# Crystals of two elements: calculated density and Young's modulus

This table gives the density and Young's modulus for 8 crystals of two elements. The values come from calculations with PBEsol, done in VASP.

<table>
<tr><th>crystal</th><th>density (g/cm³)</th><th>Young's modulus (GPa)</th></tr>
<tr><td>PtIr3 (Cu3Au type)</td><td>22.4</td><td>486.57</td></tr>
<tr><td>WP (NiAs type)</td><td>12.5</td><td>400.17</td></tr>
<tr><td>HfBe (CsCl type)</td><td>10.5</td><td>185.03</td></tr>
<tr><td>MnNi3 (Cu3Au type)</td><td>8.9</td><td>271.49</td></tr>
<tr><td>BiO2 (rutile)</td><td>8.7</td><td>128.15</td></tr>
<tr><td>ZrIn3 (Cu3Au type)</td><td>8.3</td><td>61.04</td></tr>
<tr><td>CsBr (CsCl type)</td><td>4.6</td><td>23.67</td></tr>
<tr><td>Si2Ge (Imma)</td><td>3.4</td><td>142.35</td></tr>
</table>

- Most crystals with a higher Young's modulus also have a higher density. The rule is not strict.
- Si2Ge does not fit the pattern when set beside ZrIn3. Its Young's modulus is higher (142.35 GPa against 61.04 GPa). Its density is lower (3.4 g/cm³ against 8.3 g/cm³).
- The density ranges from 3.4 g/cm³ for Si2Ge to 22.4 g/cm³ for PtIr3.